The values of band gap and formation energy shown here for 9 crystals of space group R-3 that contain tellurium were obtained from calculations with r2SCAN, run in VASP 6.6.1. The mean atomic mass is not a result of the calculations, but follows directly from the chemical formula.

```
crystal    band gap (eV)  formation energy (eV/atom)  mean atomic mass (u)
Pd2Te3             0.000                       −0.34                 119.1
LaScB2Te6          1.094                       −0.55                  97.1
TiTeH2O6           2.428                       −1.51                  27.3
ZrTeH2O6           3.353                       −1.65                  31.7
Mn3TeO6            0.609                       −1.75                  38.8
Ba2SrTeO6          4.248                       −2.62                  58.6
Mg6TeSO12          3.720                       −2.30                  24.9
Ca3MgTe8           1.986                       −1.08                  97.1
Mg6WTeO12          3.912                       −2.60                  32.5
```

On the whole, band gap and formation energy move in opposite directions here: where the band gap is larger, the formation energy is mostly lower. The tendency does not hold for TiTeH2O6 and Mn3TeO6. Although the band gap of TiTeH2O6 is larger (2.428 eV compared with 0.609 eV), its formation energy of −1.51 eV/atom is higher than the −1.75 eV/atom of Mn3TeO6.